Table of lattice parameter b and lattice parameter c for crystals of space group P2/m that contain rhenium

Below are 9 crystals of space group P2/m that contain rhenium. Their lattice parameter b and lattice parameter c come from calculations with PBE in CP2K. We did not calculate the mean atomic mass. It comes directly from the formula of each crystal.

```
crystal    mean atomic mass (u)  b (Å)   c (Å)
TaVRe2                   151.08   4.37  5.1656
TaRe2Mo                  162.33   4.46  5.2184
TiTaRe2                  150.31   4.38  5.2358
TiNb2Re                  104.97   4.56  5.2807
TaNbRe2                  161.57   4.48  5.2927
ReMoC2S2                  61.72   3.07  5.7447
ReMoSe2C2                 77.35   3.13  5.9649
ReMoTe2C2                 93.56   3.24  6.2827
ReWMoO9                   50.83   3.80  7.3839
```

TiNb2Re has the largest lattice parameter b in the table, at 4.56 Å. ReMoC2S2 has the smallest lattice parameter b, at 3.07 Å. There is a trend in the table. Crystals with a higher mean atomic mass tend to have a larger lattice parameter b. Compare TaVRe2 with TiNb2Re. The mean atomic mass is higher for TaVRe2 (151.08 u) than for TiNb2Re (104.97 u). But the lattice parameter b of TaVRe2 (4.37 Å) is smaller than that of TiNb2Re (4.56 Å). The mean lattice parameter b is 3.15 Å for the 3 crystals that contain carbon. It is 4.34 Å for the other crystals.